### Point defects in crystals that contain selenium: maximum shift of a host atom, outward shift of the neighbours and maximum gap near the Fermi level

The table covers 16 point defects in crystals that contain selenium. Their maximum shift of a host atom, outward shift of the neighbours and maximum gap near the Fermi level were not measured but calculated, using GFN1-xTB as implemented in tblite 0.8.0.

```
crystal,crystal structure,defect,max. shift of a host atom (Å),mean outward shift of neighbours (Å),max. gap near the Fermi level (eV)
W2Mo2SeS7,Pm,"Se-on-S antisite (site 6 of 7), cell of 24 atoms",0.03,0.019,1.406
WMoSe3S,Cm,"W-on-Mo antisite (next to 3 S and 3 Se), cell of 24 atoms",0.04,-0.032,1.369
WMoSe2S2,Pm,"W-on-Mo antisite (next to 1 S and 5 Se), cell of 24 atoms",0.04,-0.033,1.329
W3MoSe6S2,Pm,"Mo-on-W antisite (site 2 of 3), cell of 24 atoms",0.03,0.027,1.309
W2MoSeS5,–,"W vacancy (next to 5 S and 1 Se), sheet, cell of 26 atoms",0.10,0.010,0.709
WSe2,–,"Se-on-W antisite, sheet, cell of 36 atoms",0.13,0.062,0.689
W4Se7S,P3m1,"Se vacancy (site 2 of 7), cell of 35 atoms",0.18,-0.142,0.602
W3MoSe7S,P3m1,"Se vacancy (site 4 of 7), cell of 35 atoms",0.19,-0.151,0.587
PtSe2,–,"Pt vacancy, sheet, cell of 35 atoms",0.76,-0.212,0.569
W2Mo2Se3S5,Pm,"S-on-Mo antisite (next to 5 S and 1 Se), cell of 24 atoms",0.09,-0.023,0.550
W3MoSe8,P-6m2,"Se vacancy (site 1 of 4), cell of 35 atoms",0.19,-0.158,0.543
Mo5Te2Se8,–,"Te vacancy (site 2 of 2), sheet, cell of 29 atoms",0.35,-0.152,0.537
WMo3Se8,P-6m2,"Se vacancy (site 1 of 4), cell of 35 atoms",0.22,-0.178,0.498
MoSeS,P6_3mc,"Se vacancy, +1.5% biaxial strain in the (0001) plane, cell of 23 atoms",0.21,-0.131,0.476
WMoSe4,P-6m2,"Se vacancy (next to 3 Mo), −1.6% biaxial strain in the (0001) plane, cell of 23 atoms",0.21,-0.124,0.447
W2Se3S,Pmn2_1,"Se vacancy (site 3 of 3), cell of 23 atoms",0.13,-0.074,0.270
```

At the two ends of the range of maximum gap near the Fermi level stood the Se-on-S antisite in W2Mo2SeS7 with 1.406 eV and the Se vacancy in W2Se3S with 0.270 eV. In most pairs of crystals, the one with the larger maximum gap near the Fermi level had the smaller maximum shift of a host atom. An example that did not follow was the Pt vacancy in PtSe2 against the Se vacancy in W2Se3S. The maximum gap near the Fermi level was 0.569 eV for the Pt vacancy in PtSe2 and 0.270 eV for the Se vacancy in W2Se3S, yet the maximum shift of a host atom of the Pt vacancy in PtSe2 (0.76 Å) was larger than that of the Se vacancy in W2Se3S (0.13 Å).